Crystals that contain hafnium: volume per atom, formation energy and density

The table below lists the volume per atom, formation energy and density of 13 crystals that contain hafnium, as calculated with r2SCAN in VASP.

| crystal | volume per atom (Å³) | formation energy (eV/atom) | density (g/cm³) |
|---|---|---|---|
| Zr6HfMoO16 (I222) | 14.12 | -3.517 | 5.3 |
| HfTa3O8 (C2/m) | 11.97 | -3.038 | 9.8 |
| HfSi2SnO8 (Fmm2) | 23.10 | -2.708 | 2.9 |
| ZrHfNb2S8 (C2/m) | 21.59 | -1.465 | 4.6 |
| HfSe2 (P2_1/c) | 23.17 | -1.405 | 8.0 |
| HfTa2CN2 (P3m1) | 11.15 | -1.183 | 14.4 |
| ZrHf2C3 (P2_1/m) | 12.65 | -1.141 | 10.6 |
| HfMoN2 (P3m1) | 10.93 | -1.003 | 11.5 |
| HfTi3Si4 (Pmc2_1) | 15.35 | -0.797 | 5.9 |
| HfWSi (Pnma) | 16.42 | -0.658 | 13.2 |
| Hf3NiSi4 (Pm) | 16.14 | -0.568 | 9.1 |
| Zr2HfMoC4 (Cm) | 12.81 | -0.375 | 8.2 |
| HfSi2GeS8 (P3m1) | 41.48 | -0.362 | 1.9 |

- In general, a higher density goes together with a smaller volume per atom.
- An exception is HfWSi. Its density of 13.2 g/cm³ exceeds the 8.2 g/cm³ of Zr2HfMoC4, but its volume per atom, 16.42 Å³, is larger than that of Zr2HfMoC4, 12.81 Å³.
- HfWSi takes up more volume per atom than Zr2HfMoC4, yet it is denser. The reason is that its atoms are heavier on average, at 130.1 u against 63.1 u.
- A further exception is found when HfSe2 is compared with Zr6HfMoO16: HfSe2 has the higher density (8.0 g/cm³ against 5.3 g/cm³), yet its volume per atom is larger than that of Zr6HfMoO16 (23.17 Å³ against 14.12 Å³).
- The mean atomic mass of HfSe2 is 112.1 u, whereas that of Zr6HfMoO16 is 44.9 u. This difference outweighs the larger volume per atom of HfSe2 and makes it the denser crystal.
- Of the crystals in the table, 5 contain silicon. Their mean volume per atom is 22.50 Å³, and that of the others 14.80 Å³.
- The volume per atom is largest for HfSi2GeS8, at 41.48 Å³, and smallest for HfMoN2, at 10.93 Å³.